Densities of states near the Fermi level in a set of crystals that contain carbon

This table collects calculated densities of states near the Fermi level for 12 crystals that contain carbon, obtained with PBEsol in ABINIT 10.8.3. The crystal structures had been relaxed with PBE before these calculations. The mean atomic mass in the table is not a calculated result but follows directly from the formula.

```json
[
  {"crystal": "Si7C (P-43m)", "DOS within 0.2 eV of the Fermi level (states/eV per atom)": 0.06, "mean atomic mass (u)": 26.08},
  {"crystal": "ZrAlC2 (P4/mmm)", "DOS within 0.2 eV of the Fermi level (states/eV per atom)": 0.61, "mean atomic mass (u)": 35.56},
  {"crystal": "MoSiC2 (R3m)", "DOS within 0.2 eV of the Fermi level (states/eV per atom)": 0.40, "mean atomic mass (u)": 37.01},
  {"crystal": "TiNbC2 (P4/mmm)", "DOS within 0.2 eV of the Fermi level (states/eV per atom)": 0.32, "mean atomic mass (u)": 41.20},
  {"crystal": "NbVC2 (R-3m)", "DOS within 0.2 eV of the Fermi level (states/eV per atom)": 0.44, "mean atomic mass (u)": 41.97},
  {"crystal": "Zr3Nb2C5 (I4/mmm)", "DOS within 0.2 eV of the Fermi level (states/eV per atom)": 0.30, "mean atomic mass (u)": 51.95},
  {"crystal": "Ge3C (P3m1)", "DOS within 0.2 eV of the Fermi level (states/eV per atom)": 0.19, "mean atomic mass (u)": 57.48},
  {"crystal": "ZrHfC2 (P4/mmm)", "DOS within 0.2 eV of the Fermi level (states/eV per atom)": 0.14, "mean atomic mass (u)": 73.43},
  {"crystal": "Hf2TiC3 (P-3m1)", "DOS within 0.2 eV of the Fermi level (states/eV per atom)": 0.15, "mean atomic mass (u)": 73.48},
  {"crystal": "TaNb2VC2 (Cm)", "DOS within 0.2 eV of the Fermi level (states/eV per atom)": 0.38, "mean atomic mass (u)": 73.62},
  {"crystal": "TaNbC2 (P4/mmm)", "DOS within 0.2 eV of the Fermi level (states/eV per atom)": 0.34, "mean atomic mass (u)": 74.47},
  {"crystal": "Ta5Al2C3 (R-3m)", "DOS within 0.2 eV of the Fermi level (states/eV per atom)": 0.20, "mean atomic mass (u)": 99.47}
]
```

Comparing the density of states near the Fermi level with the mean atomic mass across the table reveals no clear pattern. The highest density of states near the Fermi level belongs to ZrAlC2, at 0.61 states/eV per atom, while Si7C has the lowest, at 0.06 states/eV per atom.